# Crystals of space group P4mm that contain silicon: densities of states near the Fermi level

Below are 9 crystals of space group P4mm that contain silicon. Their densities of states near the Fermi level were calculated with r2SCAN. The program was VASP 6.6.1. These calculations start from structures relaxed with PBE. The mean atomic mass was not calculated. It is taken from the formula.

| crystal | DOS within 0.2 eV of the Fermi level (states/eV per atom) | mean atomic mass (u) |
|---|---|---|
| SrZrNi4Si4 | 0.58 | 52.6 |
| SrZrCu4Si4 | 0.29 | 54.5 |
| Ni3PtSi2Ge2 | 0.31 | 71.6 |
| SrZrPd4Si4 | 0.50 | 71.7 |
| WMoSi2Ge2 | 0.11 | 80.2 |
| SrHfRu2Si2 | 0.62 | 87.4 |
| W2Si3Ge | 0.09 | 87.4 |
| SrTaRu2Si2 | 0.61 | 87.8 |
| La2Pd3IrSi4 | 0.49 | 90.2 |

The density of states near the Fermi level ranges from 0.09 states/eV per atom for W2Si3Ge to 0.62 states/eV per atom for SrHfRu2Si2. Sort the crystals by mean atomic mass. The density of states near the Fermi level then follows no clear trend.